Crystals of space group P2/m, calculated band gap and effective electron mass

Below are band gap and effective electron mass of 8 crystals of space group P2/m. We calculated them with Quantum ESPRESSO at the PBEsol level. Mean atomic masses were not calculated. They were taken from the formulas.

| crystal | band gap (eV) | electron mass (mₑ) | mean atomic mass (u) |
|---|---|---|---|
| Li7AgO4 | 2.2 | 0.737 | 18.4 |
| YSc4InN6 | 0.4 | 0.246 | 39.0 |
| RbYMg4As4 | 0.7 | 0.328 | 57.1 |
| BaCaMg4As4 | 1.0 | 0.336 | 57.4 |
| TiSi3O8 | 1.2 | 1.091 | 21.7 |
| ScIn3Cu4O8 | 0.6 | 0.524 | 48.2 |
| YSc2InN4 | 0.7 | 0.267 | 43.7 |
| Li4LaNbN4 | 0.9 | 0.510 | 31.6 |

Where the band gap is larger, the effective electron mass is usually larger too. BaCaMg4As4 breaks the pattern when set beside ScIn3Cu4O8. Its band gap is larger (1.0 eV against 0.6 eV). Its effective electron mass, however, is smaller (0.336 mₑ against 0.524 mₑ). The band gap ranges from 0.4 eV for YSc4InN6 to 2.2 eV for Li7AgO4. Among the entries, 3 contain indium. Their band gap averages 0.6 eV, while the other crystals average 1.2 eV.

These results say nothing about whether each crystal can actually be made. Some are known only from calculations.